**Defect formation energy, outward shift of the neighbours and maximum shift of a host atom of point defects in crystals that contain tellurium**

The table lists the defect formation energy, outward shift of the neighbours and maximum shift of a host atom of 9 point defects in crystals that contain tellurium, calculated with PET-OMat-S+D3(BJ) in UPET.

```
crystal        crystal structure                                                                              defect  defect formation energy (eV)  mean outward shift of neighbours (Å)  max. shift of a host atom (Å)
Cd3HgTe4                      Pm                                                 Cd-on-Hg antisite, cell of 32 atoms                        -0.553                                 -0.01                          0.012
Al2TeSe                      R3m                                                 Te-on-Se antisite, cell of 28 atoms                         0.578                                  0.12                          0.134
CrSiTe3                        –                                          Si-on-Cr antisite, sheet, cell of 30 atoms                         0.903                                  0.02                          0.033
Sb2Te3                      R-3m  Te vacancy (3-fold site), −1% biaxial strain in the (0001) plane, cell of 34 atoms                         1.127                                 -0.15                          0.170
Ga8Te3Se3S2                 P3m1                                          Te vacancy (site 1 of 3), cell of 47 atoms                         1.438                                 -0.53                          0.549
GaIn3Te2Se2                 P3m1                                                        Ga vacancy, cell of 31 atoms                         1.761                                 -0.58                          1.056
GeSnBi4Te4Se4                  –                                   Te vacancy (site 4 of 4), sheet, cell of 27 atoms                         1.866                                 -0.21                          0.450
NaSbTe2                     R-3m                                                        Te vacancy, cell of 27 atoms                         2.002                                 -0.12                          0.429
WMoTe2S2                  Pmn2_1                                                  Te-on-W antisite, cell of 24 atoms                         3.361                                  0.17                          0.591
```

- The largest maximum shift of a host atom is found for the Ga vacancy in GaIn3Te2Se2 and the smallest for the Cd-on-Hg antisite in Cd3HgTe4, with 1.056 Å and 0.012 Å.
- Crystals with a larger maximum shift of a host atom tend to have a higher defect formation energy, though not in every case.
- The Te vacancy in Ga8Te3Se3S2 runs against this: its maximum shift of a host atom is larger than that of the Te vacancy in NaSbTe2 (0.549 Å against 0.429 Å), yet its defect formation energy is lower (1.438 eV against 2.002 eV).
- For the 4 crystals that contain selenium, the mean maximum shift of a host atom comes to 0.547 Å. For the others it comes to 0.247 Å.

Each defect is neutral, and its energy is for atoms exchanged with the pure elements.